**On the elastic constant C11, volume per atom and Debye temperature of crystals with the half-Heusler structure**

For 16 crystals with the half-Heusler structure we list here the elastic constant C11, volume per atom and Debye temperature, which were obtained from calculations with SevenNet-l3i5, carried out in SevenNet.

```
crystal,C11 (GPa),volume per atom (Å³),elastic Debye temperature (K)
TiNiSi,255,14.31,449.30
AlGaAu,96,19.21,135.86
VRuSi,266,15.33,359.58
MnPtSb,125,20.18,178.72
LiZnAs,86,17.81,327.81
VNiSb,199,17.13,309.00
BaHF,67,20.21,273.81
AlCoCu,146,14.19,241.89
PtIrSi,295,15.43,239.83
CoPtSi,267,14.05,253.95
HfRuSi,167,18.24,189.84
AlCoNi,182,13.37,313.25
MgPtSb,117,21.42,216.19
PdPtSi,266,15.69,239.31
NaLiS,63,19.86,321.18
SrMgGe,72,29.45,221.55
```

Of the crystals listed, SrMgGe has the largest volume per atom, 29.45 Å³, and AlCoNi the smallest, at 13.37 Å³. A tendency can be seen between the two properties, in that a higher elastic constant C11 usually comes with a smaller volume per atom.

Compare PtIrSi and AlCoNi. Although the elastic constant C11 of PtIrSi is higher (295 GPa against 182 GPa), its volume per atom (15.43 Å³) is larger than the 13.37 Å³ of AlCoNi. Grouping the crystals shows a mean volume per atom of 13.87 Å³ for the 3 that contain cobalt, set against 18.79 Å³ for all the others.